The following degree of spin polarisation near the Fermi level and net spin moment per atom of 7 crystals that contain niobium come from calculations I ran in VASP 6.6.1 with r2SCAN. Before these calculations, I relaxed all structures with PBE. The mean atomic mass needs no calculation. I derived it from the formula of each crystal. Whether all of these crystals can be made is not something these calculations show. Some of them exist only on paper.

\begin{tabular}{lrrrr}
\hline
crystal & structure & degree of spin polarisation (\%) & net moment per atom (μB) & mean atomic mass (u) \\
\hline
Sr2NbRuO6 & P4/mmm & 78.4 & 0.12 & 47 \\
Nb2VCN2 & P-3m1 & 50.6 & 0.30 & 46 \\
NbRuO4 & Cmmm & 68.5 & 0.21 & 43 \\
TiNbO4 & I-4m2 & 79.8 & 0.13 & 34 \\
NbVO4 & P-4m2 & 71.9 & 0.33 & 35 \\
Ti2Nb2Co5Ni & P4/mmm & 21.1 & 0.55 & 63 \\
Ca2NbFeO6 & P4/mmm & 34.4 & 0.47 & 32 \\
\hline
\end{tabular}

Where the net spin moment per atom is larger, the degree of spin polarisation near the Fermi level tends to be lower. The tendency does not hold for TiNbO4 and Sr2NbRuO6. Although TiNbO4 has the larger net spin moment per atom, 0.13 μB compared with 0.12 μB, its degree of spin polarisation near the Fermi level of 79.8 % is higher than the 78.4 % of Sr2NbRuO6.